**Crystals of space group P6_3mc: volume per atom, effective electron mass and effective hole mass**

Table of volume per atom, effective electron mass and effective hole mass for 14 crystals of space group P6_3mc. The calculations were done in the unnamed code with PBEsol.

```
crystal   volume per atom (Å³)  electron mass (mₑ)  hole mass (mₑ)
Mg2Pt3O8                11.321               1.326            4.19
ScAl2N3                 11.646               0.875            2.03
CdHBrO                  15.995               0.243            1.05
Al2GaN3                 10.771               0.258            0.80
Al2BN3                   8.988               0.501            0.78
MgS                     22.566               0.254            0.75
Al2InN3                 12.056               0.208            0.73
BiTeF                   26.809               0.268            0.46
HfSiC2                  12.971               0.302            0.36
MgZn3Te4                29.250               0.110            0.27
NaZnP                   21.961               0.111            0.21
Zn3CdTe4                29.378               0.080            0.21
ZrSiC2                  13.178               0.210            0.20
Zn3HgTe4                29.409               0.056            0.15
```

Mg2Pt3O8 comes out with the largest effective electron mass, 1.326 mₑ. The smallest effective electron mass belongs to Zn3HgTe4, at 0.056 mₑ. On the whole, crystals with a larger effective electron mass also have a larger effective hole mass, though not every pair follows this. Compare HfSiC2 with CdHBrO: effective electron mass is 0.302 mₑ and 0.243 mₑ, effective hole mass is 0.36 mₑ and 1.05 mₑ. So HfSiC2 has the larger effective electron mass but the smaller effective hole mass. The 4 crystals that contain zinc have a mean effective electron mass of 0.089 mₑ. For the others the mean is 0.445 mₑ.